Shear modulus, elastic constant C44 and density of crystals of space group Fm-3m

The table below lists the shear modulus, elastic constant C44 and density of 8 crystals of space group Fm-3m, which I calculated with MACE-MPA-0 in MACE 0.3.16.

| crystal | shear modulus (GPa) | C44 (GPa) | density (g/cm³) |
|---|---|---|---|
| CaTi2SnO6 | 95.16 | 90.49 | 4.83 |
| KLaSn2O6 | 86.15 | 76.59 | 6.20 |
| SrRu2PbO6 | 49.56 | 57.97 | 7.70 |
| Ba2CaWO6 | 60.40 | 53.12 | 6.38 |
| PaBa2SmO6 | 57.84 | 48.79 | 6.91 |
| NaTa2BiO6 | 71.84 | 48.70 | 8.75 |
| Sr2CdOsO6 | 29.76 | 17.18 | 6.63 |
| Sr7Ca | 6.93 | 10.64 | 2.54 |

The density ranged from 2.54 g/cm³ for Sr7Ca up to 8.75 g/cm³ for NaTa2BiO6. Plotting the elastic constant C44 against the density for these crystals gave no clear pattern. For the 3 crystals that contain calcium, the density averaged 4.58 g/cm³, compared with 7.24 g/cm³ for the remaining ones.